**Computed formation energy, band gap and effective hole mass of crystals that contain hafnium**

The formation energy, band gap and effective hole mass given here for 11 crystals that contain hafnium were obtained by calculation, using rSCAN as implemented in VASP. Whether each of these crystals can be made is not something these calculations can show. Some exist only on paper.

```
crystal             formation energy (eV/atom)  band gap (eV)  hole mass (mₑ)
ZrHfPb2Se6 (Cm)                        -1.0163          1.089            0.47
SrHfO3 (I4/mcm)                        -3.7561          4.664            2.17
ZrHfSe2O2 (Pmm2)                       -2.4789          1.044            0.43
Hf2SnPb3O9 (Amm2)                      -2.4580          3.237            0.76
HfTiPb2O6 (P4/mmm)                     -2.7102          1.963            0.46
Zr2HfO6 (P-3m1)                        -3.8002          3.934            0.72
Hf3Si5C8 (P-4)                         -0.1896          0.802            0.89
HfTiPb2O6 (R3m)                        -2.7423          2.881            0.64
HfSiC2 (P3m1)                          -0.2040          1.525            1.04
Hf2GeSnO8 (Cmm2)                       -2.8440          3.219            1.81
HfSnPb2O6 (P4mm)                       -2.2884          2.853            0.69
```

Crystals with a higher formation energy mostly have a smaller band gap, though not in every case. Hf2SnPb3O9 and HfTiPb2O6 (P4/mmm) go against this tendency. The formation energy of Hf2SnPb3O9 (-2.4580 eV/atom) is higher than that of HfTiPb2O6 (P4/mmm) (-2.7102 eV/atom), yet its band gap (3.237 eV) is larger than the band gap of HfTiPb2O6 (P4/mmm) (1.963 eV). For the 8 crystals in the table that contain oxygen, the band gap averages 2.974 eV, while the remaining crystals average 1.139 eV.